The data set covers 17 crystals of space group C2/m that contain oxygen. For each of them it gives the mean nearest-neighbour distance, shear modulus, formation energy and density, calculated with MACE-MPA-0 using MACE.

| crystal | mean nearest-neighbour distance (Å) | shear modulus (GPa) | formation energy (eV/atom) | density (g/cm³) |
|---|---|---|---|---|
| Mg2SiSn2O8 | 1.9338 | 44.9 | -2.224 | 4.800 |
| GaIn2Cu3O6 | 1.9276 | 41.1 | -1.321 | 6.063 |
| Ca2ScRuO6 | 2.0608 | 62.7 | -2.611 | 4.340 |
| Na2Al3AgO6 | 2.0703 | 66.8 | -2.392 | 4.441 |
| Al2Ga2SnO8 | 1.8587 | 71.8 | -2.395 | 4.862 |
| Al2InCu3O6 | 1.9086 | 57.3 | -1.858 | 5.457 |
| Mg4ZnO5 | 2.1255 | 99.8 | -2.556 | 4.137 |
| Gd2AlGaO6 | 2.0203 | 71.6 | -2.950 | 7.006 |
| LiGaSiO4 | 1.7485 | 68.6 | -2.394 | 4.077 |
| Sr4NbRhO8 | 2.1531 | 59.3 | -2.620 | 5.426 |
| AlInCu2O4 | 1.9150 | 51.7 | -1.679 | 5.615 |
| Bi4PClO4 | 2.3969 | 22.4 | -1.025 | 7.929 |
| Li2AlGaO4 | 1.9912 | 91.6 | -2.473 | 4.160 |
| ScIn3Cu4O8 | 1.9379 | 33.6 | -1.573 | 5.692 |
| HfRuPb2O6 | 2.1450 | 57.0 | -1.919 | 9.729 |
| GaInCu2O4 | 1.9209 | 44.0 | -1.349 | 6.037 |
| LiCu7O4 | 1.8514 | 11.8 | -0.668 | 5.457 |

Across the table, a lower shear modulus is mostly found in crystals whose formation energy is higher. For Al2Ga2SnO8 and Sr4NbRhO8 the tendency is reversed: formation energy -2.395 eV/atom against -2.620 eV/atom, shear modulus 71.8 GPa against 59.3 GPa, so Al2Ga2SnO8 has the higher formation energy but the higher shear modulus.

Of all entries, Mg4ZnO5 has the highest shear modulus (99.8 GPa) and LiCu7O4 the lowest (11.8 GPa). A mean shear modulus of 39.9 GPa is found for the 6 crystals that contain copper, and one of 65.1 GPa for all others.

As with any set of calculations of this kind, it remains open whether every crystal can be made. Some are known only on paper.